# Data on crystals that contain copper: longitudinal speed of sound, elastic constant C33, mean nearest-neighbour distance and bulk modulus

The table below gives the longitudinal speed of sound, elastic constant C33, mean nearest-neighbour distance and bulk modulus of 15 crystals that contain copper, calculated with EAM in LAMMPS 22 Jul 2025.

| crystal | structure | longitudinal speed of sound (km/s) | C33 (GPa) | mean nearest-neighbour distance (Å) | bulk modulus (GPa) |
|---|---|---|---|---|---|
| Fe2Co5Cu3 | P3m1 | 5.074 | 293.4 | 2.5105 | 153.5 |
| Co5CuPt2 | P3m1 | 4.455 | 286.3 | 2.5270 | 187.4 |
| CoCu | WC type | 5.011 | 267.9 | 2.5201 | 140.9 |
| CoCu | R-3m | 4.995 | 256.4 | 2.5231 | 140.3 |
| CoCu2Ag | P3m1 | 4.354 | 232.6 | 2.5708 | 129.6 |
| Co3CuAg2 | P3m1 | 4.574 | 221.4 | 2.5843 | 140.0 |
| Co5CuAg6 | P3m1 | 4.532 | 220.9 | 2.6349 | 138.2 |
| AlCuAg | P3m1 | 4.874 | 192.5 | 2.7158 | 120.2 |
| TiCuAg2 | P3m1 | 4.281 | 182.7 | 2.7657 | 107.7 |
| Co2Ni3Cu3 | P4mm | 5.161 | 182.4 | 2.4981 | 148.6 |
| CoCu2Ag | P4/mmm | 4.299 | 160.1 | 2.5670 | 117.6 |
| TiTaCu | P4/nmm | 3.994 | 152.6 | 2.7084 | 106.5 |
| CoCu6Ag | P4/mmm | 4.137 | 145.9 | 2.5579 | 115.5 |
| Al6NiCuPt2 | P3m1 | 3.803 | 139.4 | 2.5449 | 86.7 |
| Ti2AlCu | P4/mmm | 4.973 | 95.3 | 2.7664 | 84.0 |

The longitudinal speed of sound ranges from 3.803 km/s for Al6NiCuPt2 to 5.161 km/s for Co2Ni3Cu3. Crystals with a higher longitudinal speed of sound tend to have a higher bulk modulus as well. One departure from the tendency involves Ti2AlCu and CoCu2Ag (P3m1). Although Ti2AlCu has the higher longitudinal speed of sound of the two, at 4.973 km/s against 4.354 km/s, its bulk modulus of 84.0 GPa is lower than the 129.6 GPa of CoCu2Ag (P3m1). CoCu (R-3m) and Co5CuPt2 likewise break the trend. The longitudinal speed of sound of CoCu (R-3m) is higher, at 4.995 km/s compared with 4.455 km/s, whereas its bulk modulus is lower: 140.3 GPa against 187.4 GPa for Co5CuPt2. With longitudinal speeds of sound of 5.011 km/s and 4.973 km/s, CoCu (WC type) and Ti2AlCu are hardly distinguishable by longitudinal speed of sound, yet the bulk modulus is 140.9 GPa for the one and 84.0 GPa for the other.